For 13 crystals of space group R3m that contain nitrogen, the density and density of states near the Fermi level were calculated with PBE. The calculations were run in VASP 6.6.1, and the results are collected in the table.

| crystal | density (g/cm³) | DOS within 0.2 eV of the Fermi level (states/eV per atom) |
|---|---|---|
| VCrCN | 6.0 | 0.630 |
| WMoN | 13.3 | 0.565 |
| Mo3N2 | 9.3 | 0.542 |
| NbMoCN | 8.2 | 0.394 |
| Ti4AlCN4 | 5.0 | 0.323 |
| Zr2Hf3C2N3 | 10.6 | 0.239 |
| Ga3InSb2N2 | 5.8 | 0.217 |
| B2SbN | 5.3 | 0.201 |
| In4BAs2N3 | 5.8 | 0.195 |
| GaIn4As3N2 | 5.7 | 0.146 |
| AlGaIn2As3N | 5.1 | 0.121 |
| AlIn3As2N2 | 5.5 | 0.093 |
| B5PN4 | 3.4 | 0.072 |

Of all crystals in the table, B5PN4 has the lowest density of states near the Fermi level (0.072 states/eV per atom) and VCrCN the highest (0.630 states/eV per atom). In general, the density of states near the Fermi level is higher where the density is higher. This does not hold for every pair. In4BAs2N3 has a higher density than Ti4AlCN4 (5.8 g/cm³ against 5.0 g/cm³), but a lower density of states near the Fermi level (0.195 states/eV per atom against 0.323 states/eV per atom). Among the listed crystals, 3 contain molybdenum. Their mean density of states near the Fermi level is 0.500 states/eV per atom, against 0.224 states/eV per atom for the others.